For this report I calculated the electron mean free path at 300 K and maximum zone-centre phonon frequency without LO shift of 15 crystals that contain hafnium with PBEsol, using the unnamed plane-wave code, and the results are collected in the table.

```
crystal    structure  electron mean free path at 300 K (nm)  max. phonon at Γ, no LO shift (cm⁻¹)
HfAlC2         P-6m2                                    3.5                                 659.0
ZrHf3N4         Pmmm                                    6.0                                 542.7
HfTaSi          Ima2                                    5.3                                 396.0
ZrHfTi2N4       Pmm2                                    9.6                                 683.8
Hf2Al3Pd        R-3m                                    4.8                                 475.2
HfTi2TaN4       Pmm2                                    5.6                                 696.6
Hf3CN2          Immm                                    8.6                                 617.1
HfTiN         Pmn2_1                                    5.1                                 600.4
HfTaVC2          R3m                                    6.9                                 670.4
HfNbSi          Ima2                                    5.3                                 384.7
Hf2AlN          R-3m                                    8.2                                 549.4
HfTi2MoN4       Pmm2                                    4.3                                 694.0
HfTa3Si2        Fmm2                                    4.6                                 418.0
ScHfSn        P4/nmm                                    5.0                                 201.8
Hf4O           Pm-3m                                    5.9                                 466.8
```

Comparing the electron mean free path at 300 K with the maximum zone-centre phonon frequency without LO shift, I did not see a consistent pattern in these crystals.